We calculate the effective hole mass, minimum optical phonon frequency, isotopically pure lattice thermal conductivity at 300 K and effective electron mass of 10 crystals that contain magnesium with r2SCAN, using VASP 6.6.1, and collect the results in the table below.

```json
[
  {"crystal": "MgHgTe2", "structure": "I-42d", "hole mass (mₑ)": 0.265, "min. optical phonon at Γ (cm⁻¹)": 25.57, "lattice thermal conductivity at 300 K, single isotopes (W/(m K))": 1.0, "electron mass (mₑ)": 0.121},
  {"crystal": "Cs2Mg2SbP", "structure": "P4mm", "hole mass (mₑ)": 0.648, "min. optical phonon at Γ (cm⁻¹)": 53.18, "lattice thermal conductivity at 300 K, single isotopes (W/(m K))": 1.7, "electron mass (mₑ)": 0.381},
  {"crystal": "Rb2Mg2SbP", "structure": "P4mm", "hole mass (mₑ)": 0.584, "min. optical phonon at Γ (cm⁻¹)": 63.74, "lattice thermal conductivity at 300 K, single isotopes (W/(m K))": 2.4, "electron mass (mₑ)": 0.209},
  {"crystal": "Ca2MgTe3", "structure": "P-3m1", "hole mass (mₑ)": 0.374, "min. optical phonon at Γ (cm⁻¹)": 64.87, "lattice thermal conductivity at 300 K, single isotopes (W/(m K))": 3.2, "electron mass (mₑ)": 0.395},
  {"crystal": "Mg2SeS", "structure": "P3m1", "hole mass (mₑ)": 0.838, "min. optical phonon at Γ (cm⁻¹)": 76.48, "lattice thermal conductivity at 300 K, single isotopes (W/(m K))": 21.1, "electron mass (mₑ)": 0.252},
  {"crystal": "Ca2MgSe3", "structure": "P-3m1", "hole mass (mₑ)": 0.448, "min. optical phonon at Γ (cm⁻¹)": 90.56, "lattice thermal conductivity at 300 K, single isotopes (W/(m K))": 5.8, "electron mass (mₑ)": 0.426},
  {"crystal": "MgAl2Se4", "structure": "I-42m", "hole mass (mₑ)": 1.051, "min. optical phonon at Γ (cm⁻¹)": 94.38, "lattice thermal conductivity at 300 K, single isotopes (W/(m K))": 13.8, "electron mass (mₑ)": 0.216},
  {"crystal": "MgO", "structure": "P4_2/mnm", "hole mass (mₑ)": 2.000, "min. optical phonon at Γ (cm⁻¹)": 127.72, "lattice thermal conductivity at 300 K, single isotopes (W/(m K))": 88.6, "electron mass (mₑ)": 0.377},
  {"crystal": "MgCN2", "structure": "R-3m", "hole mass (mₑ)": 1.171, "min. optical phonon at Γ (cm⁻¹)": 263.08, "lattice thermal conductivity at 300 K, single isotopes (W/(m K))": 28.9, "electron mass (mₑ)": 0.937},
  {"crystal": "Mg2Si", "structure": "antifluorite", "hole mass (mₑ)": 0.259, "min. optical phonon at Γ (cm⁻¹)": 266.54, "lattice thermal conductivity at 300 K, single isotopes (W/(m K))": 14.1, "electron mass (mₑ)": 0.248}
]
```

As a rule, where the isotopically pure lattice thermal conductivity at 300 K is higher, the minimum optical phonon frequency is higher too. The tendency does not hold for Mg2SeS and MgAl2Se4. With 21.1 W/(m K) against 13.8 W/(m K), Mg2SeS has the higher isotopically pure lattice thermal conductivity at 300 K, yet its minimum optical phonon frequency (76.48 cm⁻¹) is lower than that of MgAl2Se4 (94.38 cm⁻¹). At the top of the range for isotopically pure lattice thermal conductivity at 300 K stands MgO with 88.6 W/(m K). At the bottom stands MgHgTe2 with 1.0 W/(m K).